### Exercise: surface energy, density of states near the Fermi level and work function for a set of films with (100) faces

Consider the following 9 films with (100) faces. Their surface energy, density of states near the Fermi level and work function were calculated using VASP at the PBEsol level, and the results are given in the table.

```
crystal          crystal structure    film  surface energy (J/m²)  DOS within 0.2 eV of the Fermi level (states/eV per atom)  work function (eV)
SiC(100)                      Pmma   7.5 Å                  1.877                                                       0.28               4.726
TaNbSe8(100)                  P422  17.7 Å                  0.140                                                       0.28               5.313
SrRuO3(100)                   Pnma   8.2 Å                  1.260                                                       0.87               4.528
Zr4ZnPt(100)                  C2/m  16.3 Å                  2.198                                                       1.11               4.152
NaMnSb(100)                 P4/nmm  10.8 Å                  0.639                                                       0.67               3.485
TiGe2(100)                    Fddd   3.7 Å                  1.643                                                       0.67               4.083
Al3CoNi2(100)                 Cmmm   8.1 Å                  1.870                                                       0.44               4.857
Co3Pd2PtO6(100)               C2/m   9.8 Å                  1.815                                                       0.56               4.931
NiSi2(100)                  I4/mcm  11.0 Å                  1.434                                                       0.31               4.975
```

The density of states near the Fermi level and the work function broadly move in opposite directions: the crystals with a higher density of states near the Fermi level are, for the most part, those with a smaller work function. Compare Zr4ZnPt(100) with NaMnSb(100). The density of states near the Fermi level of Zr4ZnPt(100) is higher (1.11 states/eV per atom against 0.67 states/eV per atom), while its work function is larger (4.152 eV against 3.485 eV).